**The shear modulus and density of crystals of space group I4_1md from calculation**

The 15 crystals of space group I4_1md in the table were treated with SevenNet-l3i5 in SevenNet, and their shear modulus and density are given as calculated.

| crystal | shear modulus (GPa) | density (g/cm³) |
|---|---|---|
| TaAs | 72.5 | 12.0 |
| LaIrGe | 19.0 | 9.7 |
| GaIrO4 | 81.4 | 8.4 |
| NbN | 141.5 | 8.0 |
| NbAs | 71.4 | 7.8 |
| AlIrO4 | 105.0 | 7.8 |
| HfGeO4 | 96.0 | 7.7 |
| TiMoN | 89.4 | 7.1 |
| HfVO4 | 80.2 | 7.0 |
| CrFeB2 | 116.9 | 6.5 |
| NbP | 100.5 | 6.4 |
| LaAlGe | 34.3 | 5.6 |
| TiVO4 | 90.9 | 4.3 |
| TiSiO4 | 120.3 | 4.1 |
| MgZnF4 | 41.0 | 3.9 |

The density ranges from 3.9 g/cm³ for MgZnF4 to 12.0 g/cm³ for TaAs. Ranked by shear modulus, the crystals show no orderly sequence in density. With a shear modulus of 72.5 GPa, TaAs nearly matches NbAs at 71.4 GPa, yet the density differs markedly, 12.0 g/cm³ against 7.8 g/cm³. Averaged over the 3 crystals that contain titanium, the density is 5.2 g/cm³, against 7.6 g/cm³ for the rest.